Computed density of states near the Fermi level and volume per atom for crystals that contain arsenic

Using VASP at the optB86b-vdW level, the density of states near the Fermi level and volume per atom were worked out for 14 crystals that contain arsenic, as the table shows.

```
crystal,structure,DOS within 0.2 eV of the Fermi level (states/eV per atom),volume per atom (Å³)
SnAs,zinc blende,0.940,32.833
TiAs,NiAs type,0.827,17.533
BaPd2As2,I4/mmm,0.443,21.179
BaAg2As2,I4/mmm,0.389,23.268
Rh2As,antifluorite,0.363,15.505
AlBAs2,P-3m1,0.346,16.161
Ag3As,Pmm2,0.317,17.708
GeSnAs2,I-42d,0.289,24.891
AlNi5As,P4/mmm,0.215,12.038
Sr2LaTaAs4,C2/m,0.208,26.102
TaNbAsP,Imm2,0.174,16.725
YAs,rock salt,0.112,24.270
GaIn2Sb2As,P3m1,0.102,31.264
GaIn2AsN2,P3m1,0.097,18.036
```

Knowing the density of states near the Fermi level of a crystal here said little about its volume per atom. The largest volume per atom belonged to SnAs (32.833 Å³), the smallest to AlNi5As (12.038 Å³).